Point defects in crystals that contain aluminium: calculated substitution energy and change in volume per atom

We report the substitution energy and change in volume per atom of 11 point defects in crystals that contain aluminium, calculated at the PBEsol level with VASP.

| crystal | crystal structure | defect | substitution energy (eV) | change in volume (%) |
|---|---|---|---|---|
| AlGa3Sb4 | Amm2 | As-doped, cell of 32 atoms | -0.2 | -1.23 |
| Al7Cu | C2/m | Si-doped, cell of 24 atoms | 0.2 | -0.80 |
| AlBSb2 | P3m1 | Sn-doped, cell of 36 atoms | -0.2 | -0.66 |
| ZrAl3 | I4/mmm | Ga-doped, cell of 32 atoms | -0.1 | -0.07 |
| AlFe2O4 | spinel | Ge-doped, cell of 28 atoms | 3.2 | 0.67 |
| LaAlTe3 | I-4m2 | Sr-doped, cell of 25 atoms | 0.7 | 0.81 |
| Cr2AlB2 | Cmmm | Cd-doped, +1% biaxial strain in the (100) plane, cell of 25 atoms | 2.3 | 0.86 |
| ZnAl | WC type | Sn-doped, cell of 36 atoms | 0.6 | 2.04 |
| GaAlAs2 | P3m1 | Sn-doped, cell of 32 atoms | 1.4 | 2.05 |
| Al3Ag | Cmmm | Pb-doped, cell of 32 atoms | 1.2 | 2.77 |
| Al5GaN6 | P3m1 | Si-doped, cell of 48 atoms | 6.6 | 3.28 |

As a general tendency, the change in volume per atom is larger in crystals whose substitution energy is higher. Ge-doped AlFe2O4 and Sn-doped ZnAl go against this trend: Ge-doped AlFe2O4 has the higher substitution energy of the two (3.2 eV against 0.6 eV), yet its change in volume per atom is smaller (0.67 % against 2.04 %). We see the same departure for Cd-doped Cr2AlB2 compared with Pb-doped Al3Ag. The substitution energy is higher for Cd-doped Cr2AlB2 (2.3 eV against 1.2 eV), yet the change in volume per atom is smaller for Cd-doped Cr2AlB2 (0.86 % against 2.77 %).

Energies are given for neutral defects, where atoms are exchanged with the pure elements.